### A table of defect formation energy and maximum shift of a host atom for point defects in crystals that contain gallium

Here are 12 point defects in crystals that contain gallium, each with its defect formation energy and maximum shift of a host atom as calculated with SevenNet-l3i5 in SevenNet 0.13.0.

| crystal | crystal structure | defect | defect formation energy (eV) | max. shift of a host atom (Å) |
|---|---|---|---|---|
| Al2GaIn3Sb6 | P3m1 | In-on-Sb antisite (next to 4 Al), cell of 36 atoms | 1.25 | 0.06 |
| Na2AlGaO4 | C2/m | Ga-on-Al antisite, cell of 32 atoms | 2.85 | 0.07 |
| Al3Ga4As7 | Cm | Al-on-As antisite (site 3 of 7), cell of 42 atoms | 2.36 | 0.09 |
| AlGa4InSb6 | R3 | Cu interstitial, cell of 25 atoms | 0.64 | 0.14 |
| GaInO3 | R3c | Ga-on-In antisite, cell of 40 atoms | -0.42 | 0.16 |
| AlGa2In3N6 | Cm | Ga-on-In antisite (site 1 of 3), cell of 36 atoms | -1.26 | 0.16 |
| Al2Ga3N5 | R3m | Al vacancy (site 2 of 2), cell of 39 atoms | 8.79 | 0.27 |
| ScGaO3 | Cm | O vacancy (next to 1 Ga and 2 Sc), cell of 29 atoms | 5.69 | 0.29 |
| Sc2AlGaO6 | R3 | Li interstitial, cell of 41 atoms | 0.23 | 0.34 |
| GaIn3As2P2 | P3m1 | As vacancy (next to 1 Ga and 3 In), cell of 31 atoms | 1.94 | 0.52 |
| Ga2In3Sb2As3 | R3m | Sb vacancy (next to 4 In), cell of 29 atoms | 1.14 | 0.70 |
| LiGaSeS | P3m1 | Ga interstitial, cell of 37 atoms | 1.25 | 1.98 |

The maximum shift of a host atom and the defect formation energy show no clear relation in this table.